# Table of surface energy and maximum atomic spin moment for films with (11-20) faces that contain oxygen

Below are the surface energy and maximum atomic spin moment for 7 films with (11-20) faces that contain oxygen. All values come from PBE calculations that I ran in VASP 6.6.1.

| crystal | crystal structure | film | surface energy (J/m²) | max. spin moment of an atom (μB) |
|---|---|---|---|---|
| MnZnTeO(11-20) | P3m1 | 3.9 Å | -0.09 | 4.343 |
| KGdSeO(11-20) | R3m | 7.7 Å | 0.21 | 6.778 |
| EuMnO2(11-20) | R-3m | 3.4 Å | 0.56 | 6.547 |
| KNdO2(11-20) | R-3m | 3.6 Å | 0.67 | 2.831 |
| NiAs2O6(11-20) | P-31m | 7.3 Å | 1.02 | 1.599 |
| CrAuO2(11-20) | R-3m | 7.6 Å | 1.18 | 2.848 |
| TiAlO3(11-20) | R-3 | 9.9 Å | 1.33 | 1.063 |

I find the highest surface energy for TiAlO3(11-20), 1.33 J/m², and the lowest surface energy for MnZnTeO(11-20), -0.09 J/m². The data show an inverse link between surface energy and maximum atomic spin moment, although some crystals may not follow it. Not every crystal fits. Compared with MnZnTeO(11-20), KGdSeO(11-20) has a higher surface energy (0.21 J/m² versus -0.09 J/m²) but a larger maximum atomic spin moment (6.778 μB versus 4.343 μB).